For 13 crystals that contain tungsten, we calculated the densities of states near the Fermi level with PBE, using CP2K 2026.2. The results are collected in the table below. Structural relaxation was carried out separately, with PBEsol, ahead of these calculations. The mean atomic mass needs no calculation beyond the formula of each crystal. The calculations do not establish that every crystal in this set can be made. Some exist only on paper.

| crystal | structure | mean atomic mass (u) | DOS within 0.2 eV of the Fermi level (states/eV per atom) |
|---|---|---|---|
| RuWO4 | Cmmm | 58 | 0.437 |
| ZrTiW2N4 | Pmm2 | 70 | 0.477 |
| WSi2 | I4/mmm | 80 | 0.088 |
| WMoSi2Ge2 | C2/m | 80 | 0.138 |
| Hf2W2CN3 | P-6m2 | 97 | 0.448 |
| WMoN | I-4m2 | 98 | 0.639 |
| Ta2WN3 | P-6m2 | 98 | 0.371 |
| HfAlWC | R3m | 100 | 0.448 |
| In2W2BC | Amm2 | 103 | 0.464 |
| GaIn2W2C | Amm2 | 113 | 0.501 |
| MnW | Cmmm | 119 | 0.772 |
| W2C | CdI2 type | 127 | 0.477 |
| RuW | R-3m | 142 | 0.921 |

At the top end of the density of states near the Fermi level values sits RuW with 0.921 states/eV per atom. At the bottom end is WSi2 with 0.088 states/eV per atom. On the whole, the mean atomic mass rises with the density of states near the Fermi level. Compare ZrTiW2N4 and Ta2WN3. ZrTiW2N4 has the higher density of states near the Fermi level, 0.477 states/eV per atom against 0.371 states/eV per atom, yet the mean atomic mass of ZrTiW2N4, at 70 u, is lower than the 98 u of Ta2WN3.